### Table of band gap and effective electron mass for crystals that contain aluminium

Using SIESTA 5.4.2 with PBEsol, I obtained band gap and effective electron mass for 9 crystals that contain aluminium. These are listed in the table. The geometries had been relaxed with r2SCAN before I ran these calculations. The mean atomic mass is given by the formula and was not part of the calculations.

```
crystal,structure,mean atomic mass (u),band gap (eV),electron mass (mₑ)
Sc2AlGaN4,P3m1,30.3,2.69,0.29
Y2ScAlN4,Cm,38.2,0.48,0.27
NbAlSi2O8,I-4m2,25.3,3.01,1.39
AlSbO3,cubic perovskite,39.3,1.08,0.15
CsKAl2F8,P-4m2,31.5,6.59,0.57
AlIn3B2N6,Cm,39.8,0.80,0.22
Y3AlInN5,Cm,47.9,1.14,0.39
Al2HgS4,I-4,54.7,2.23,0.26
KAlGeO4,P31c,29.0,3.83,0.46
```

The largest value of effective electron mass in this set, 1.39 mₑ, is that of NbAlSi2O8. The smallest, 0.15 mₑ, is that of AlSbO3. On the whole, a larger band gap goes with a larger effective electron mass in this table. An exception is AlSbO3: its band gap (1.08 eV) is larger than that of Y2ScAlN4 (0.48 eV), yet its effective electron mass (0.15 mₑ) is smaller than that of Y2ScAlN4 (0.27 mₑ). The mean effective electron mass is 0.67 mₑ for the 3 crystals that contain oxygen and 0.33 mₑ for those that do not. These calculations do not show whether all of these crystals can be made, and some of them exist only on paper.